### Table: maximum atomic spin moments, crystals of space group I4/mcm

Table of maximum atomic spin moments, calculated with r2SCAN in VASP, covering 16 crystals of space group I4/mcm. The crystal structures used here come from relaxations done with PBE+U. Mean atomic masses were taken from the formulae and are not outputs of the runs.

```
crystal    mean atomic mass (u)  max. spin moment of an atom (μB)
VPb3O4F                   83.95                               1.7
Ba3NiO4F                  61.52                               1.9
BaLa2MnO5                 61.12                               4.3
Ba3CrO5                   60.44                               1.8
FePtF4                    54.49                               3.7
Rb4FeCuF8                 43.80                               3.8
Sr3VO5                    43.76                               0.9
Rb4MnCuF8                 43.74                               4.6
LaV2F11                   32.13                               1.0
SrFe2B2O6                 28.81                               3.7
YV2F11                    28.55                               1.0
Ca3CrO4F                  28.36                               2.7
Ca3VO4F                   28.24                               1.7
Na4NiCuF8                 26.16                               1.8
ScV2F11                   25.42                               1.0
CaFe2B2O6                 24.49                               3.6
```

Of all entries, Rb4MnCuF8 shows the largest maximum atomic spin moment (4.6 μB) and Sr3VO5 the smallest (0.9 μB). The mean atomic mass does not follow the maximum atomic spin moment in any obvious way across these crystals. Averaged over the 6 crystals that contain vanadium, the maximum atomic spin moment is 1.2 μB. The remaining crystals average 3.2 μB.